# Computed mean nearest-neighbour distance, work function and surface energy of films that contain gold

Below are the mean nearest-neighbour distance, work function and surface energy of 7 films that contain gold. None of these numbers are measured. They come from PBEsol calculations done in Quantum ESPRESSO.

```
crystal	crystal structure	film	mean nearest-neighbour distance (Å)	work function (eV)	surface energy (J/m²)
AuPd(001)	P2/m	18.4 Å	2.7881	5.4	1.4
MnAu4(110)	I4/m	4.6 Å	2.6847	5.1	1.3
Cu2AgAuSn2(100)	I4mm	6.2 Å	2.6337	4.5	0.9
Ca2Au2Pb(100)	P4/mbm	7.9 Å	2.9360	3.3	0.9
Cd2Au3(001)	C2/m	4.7 Å	2.7360	4.3	0.9
AuSb2(001)	Pa-3	6.7 Å	2.7107	4.6	0.6
BaMnAu2(110)	P4/mmm	7.3 Å	2.8388	2.6	0.5
```

The work function is largest for AuPd(001), with 5.4 eV, and smallest for BaMnAu2(110), with 2.6 eV. The work function and the surface energy broadly move together here. A larger work function usually means a higher surface energy, though not in every case. AuSb2(001) goes against this. Its work function is larger than that of Ca2Au2Pb(100) (4.6 eV against 3.3 eV), yet its surface energy is lower (0.6 J/m² against 0.9 J/m²).